For 11 single layers, the electron affinity, ionisation energy and minimum direct gap were calculated with vdW-DF-cx using VASP, and the values are given below. Prior to these calculations, all structures were relaxed with PBE+D3(BJ).

\begin{tabular}{lrrr}
\hline
crystal & electron affinity (eV) & ionisation energy (eV) & minimum direct gap (eV) \\
\hline
SnO & 2.525 & 5.50 & 3.02 \\
AuBr & 3.596 & 5.44 & 1.85 \\
WMoSe4 & 3.803 & 5.33 & 1.53 \\
Bi2Te3 & 4.427 & 5.47 & 1.30 \\
In2S3 & 5.907 & 6.93 & 1.21 \\
HfTiN2Cl2 & 5.301 & 6.41 & 1.11 \\
SnSe2 & 5.328 & 6.05 & 1.07 \\
MoTe4Br & 4.210 & 5.23 & 1.05 \\
BiSbTe3 & 4.377 & 5.21 & 1.03 \\
In2Cd2O5 & 6.963 & 7.87 & 0.96 \\
GeSn2Se6 & 5.533 & 5.88 & 0.34 \\
\hline
\end{tabular}

Of all entries, In2Cd2O5 has the largest electron affinity, at 6.963 eV, while SnO has the smallest, at 2.525 eV. Where the electron affinity is larger, the ionisation energy is mostly higher too. Against the trend, a larger electron affinity is found for BiSbTe3 than for SnO (4.377 eV and 2.525 eV), whereas the ionisation energy of BiSbTe3 is lower: 5.21 eV, compared with 5.50 eV. A further exception is found for MoTe4Br and AuBr: the electron affinity of MoTe4Br is larger (4.210 eV against 3.596 eV), yet its ionisation energy is lower (5.23 eV against 5.44 eV).